## A comparison of effective electron mass and minimum direct gap among crystals of space group P-43m

This screening covered 8 crystals of space group P-43m. Their effective electron mass and minimum direct gap were computed with MS2 in GPAW and are collected in the table. The structures were not relaxed with the method used for these calculations. They come from an earlier relaxation with PBEsol.

| crystal | electron mass (mₑ) | minimum direct gap (eV) |
|---|---|---|
| AlB3N4 | 0.40 | 4.0 |
| Ga3AlN4 | 0.20 | 2.5 |
| Si3SnC4 | 0.51 | 2.0 |
| CaZn3O4 | 0.24 | 1.5 |
| MgZn3O4 | 0.21 | 1.3 |
| Na2Cd3Se4 | 0.15 | 1.3 |
| Na2Cd3Te4 | 0.13 | 1.3 |
| AlIn3N4 | 0.07 | 0.6 |

On the whole, the larger the minimum direct gap, the larger the effective electron mass. The rule does not hold for every pair. Although Ga3AlN4 has the larger minimum direct gap (2.5 eV, compared with 1.5 eV for CaZn3O4), its effective electron mass of 0.20 mₑ is smaller than the 0.24 mₑ of CaZn3O4.

The 3 crystals that contain aluminium have a mean minimum direct gap of 2.4 eV, compared with 1.5 eV for the rest. The largest minimum direct gap in the table, 4.0 eV, is found for AlB3N4. At the other end, AlIn3N4 has the smallest minimum direct gap, 0.6 eV.